For 10 films that contain calcium, the table lists surface energy and ionisation energy. These are calculated values, obtained with PBE in Quantum ESPRESSO.

```
crystal          crystal structure   film  surface energy (J/m²)  ionisation energy (eV)
CaZnF4(001)                 I4_1/a  5.6 Å                    0.4                    8.24
CaLaAlO4(100)                 I4mm  5.6 Å                    1.3                    3.97
Ba2CaOsO6(110)               Fm-3m  6.0 Å                    0.9                    3.18
CaCN2(11-20)                  R-3m  3.7 Å                    0.5                    5.42
BaCaF4(11-20)                 R-3m  4.2 Å                    0.3                    6.86
CaMoO4(001)                 I4_1/a  5.8 Å                    0.4                    7.44
SrCaTeS(11-20)                 R3m  8.8 Å                    0.6                    4.39
CaF2(010)                     Pnma  3.6 Å                    0.2                    9.16
SrCa2MgPb2(100)             Pmn2_1  7.6 Å                    0.5                    3.42
CaV2As2(11-20)               P-3m1  3.9 Å                    1.1                    4.11
```

Of all the crystals here, CaF2(010) has the highest ionisation energy (9.16 eV) and Ba2CaOsO6(110) the lowest (3.18 eV). In most cases a higher surface energy goes with a lower ionisation energy, although there are exceptions. CaLaAlO4(100) has a higher surface energy than Ba2CaOsO6(110) (1.3 J/m² against 0.9 J/m²), but its ionisation energy, 3.97 eV, is higher than that of Ba2CaOsO6(110), 3.18 eV. Comparing CaV2As2(11-20) with SrCa2MgPb2(100) turns up another exception. The surface energy of CaV2As2(11-20) is higher at 1.1 J/m², against 0.5 J/m² for SrCa2MgPb2(100), whereas its ionisation energy is higher, at 4.11 eV against 3.42 eV. Averaged over the 3 crystals that contain fluorine, the ionisation energy is 8.09 eV. For the others it is 4.56 eV.